For 11 crystals of space group P3m1 that contain iodine, the table gives the band gaps as obtained from r2SCAN calculations carried out with VASP 6.6.1. Before these calculations, the structures were relaxed with a different method, rev-vdW-DF2. Unlike the other columns, the mean atomic mass needs no calculation. It is fixed by the formula alone.

| crystal | mean atomic mass (u) | band gap (eV) |
|---|---|---|
| Sr3SnI8 | 116.4 | 2.222 |
| CaPb2I6 | 135.1 | 2.776 |
| Pb3As4P2I4 | 114.7 | 0.000 |
| AuBIN | 87.2 | 0.000 |
| HgPb2I6 | 152.9 | 1.481 |
| SiAsI | 76.6 | 0.000 |
| SiBiI | 121.3 | 0.000 |
| ZnPb2I6 | 137.9 | 1.794 |
| Mn2PI | 66.9 | 0.000 |
| SnPb3I8 | 146.3 | 2.311 |
| CdPb2I6 | 143.1 | 2.330 |

Only one element differs between the members of the series ZnPb2I6 1.794 eV, CdPb2I6 2.330 eV, HgPb2I6 1.481 eV, moving down a group, and the band gap goes up at some steps and down at others. On the whole, the band gap is larger where the mean atomic mass is higher.

HgPb2I6 and CaPb2I6 show that the rule can fail. The mean atomic mass is higher for HgPb2I6 (152.9 u) than for CaPb2I6 (135.1 u), whereas the band gap is smaller for HgPb2I6 (1.481 eV) than for CaPb2I6 (2.776 eV). Sr3SnI8 and Pb3As4P2I4 have nearly the same mean atomic mass (116.4 u and 114.7 u), but clearly different values of band gap, 2.222 eV and 0.000 eV. The mean band gap is 1.782 eV for the 6 crystals that contain lead and 0.444 eV for all other crystals in the table.